For 10 crystals of space group P6_3/mmc that contain selenium, the volume per atom and density were calculated with PBE using VASP, and the results are collected in the table below.

| crystal | volume per atom (Å³) | density (g/cm³) |
|---|---|---|
| Cd2Se3 | 32.4 | 4.74 |
| Ti2SeS | 16.5 | 5.20 |
| PrGaSe2 | 28.5 | 5.36 |
| Ga2Se | 22.1 | 5.46 |
| Ti3Se | 16.0 | 5.78 |
| Zn3Se | 19.2 | 5.95 |
| GaSbTeSe2 | 26.2 | 6.04 |
| CsTlSe2 | 33.9 | 6.07 |
| GaBiSe3 | 24.6 | 6.95 |
| W3Se | 17.0 | 15.41 |

The highest density in the table belongs to W3Se, at 15.41 g/cm³, while the lowest is that of Cd2Se3, at 4.74 g/cm³. There is no evident relation in this table between the density of a crystal and its volume per atom. Dividing the mean atomic mass by the volume per atom yields the density. If the mass is in u and the volume in Å³, the quotient must be multiplied by 1.6605 to be expressed in g/cm³. A similar density, 6.04 g/cm³ for GaSbTeSe2 and 6.07 g/cm³ for CsTlSe2, does not imply a similar volume per atom: the values are 26.2 Å³ and 33.9 Å³. It is generally observed that PBE slightly overestimates volumes relative to measurement, which leads to densities that are slightly too low.